Table of shear modulus, elastic constant C11 and density for crystals of the NiAs type

The following data cover 7 crystals of the NiAs type. Their shear modulus, elastic constant C11 and density were calculated with r2SCAN, using the unnamed code.

```
crystal	shear modulus (GPa)	C11 (GPa)	density (g/cm³)
AlP	55	199	3.010
AuSn	23	108	11.395
InAu	11	88	11.588
PtSb	34	181	12.588
PtAs	23	191	12.601
PtSn	49	188	12.841
PtBi	33	154	14.572
```

The density ranges from 3.010 g/cm³ for AlP to 14.572 g/cm³ for PtBi. In this table the elastic constant C11 and the density show no clear relation. The density follows no single direction through the series PtAs 12.601 g/cm³, PtSb 12.588 g/cm³, PtBi 14.572 g/cm³.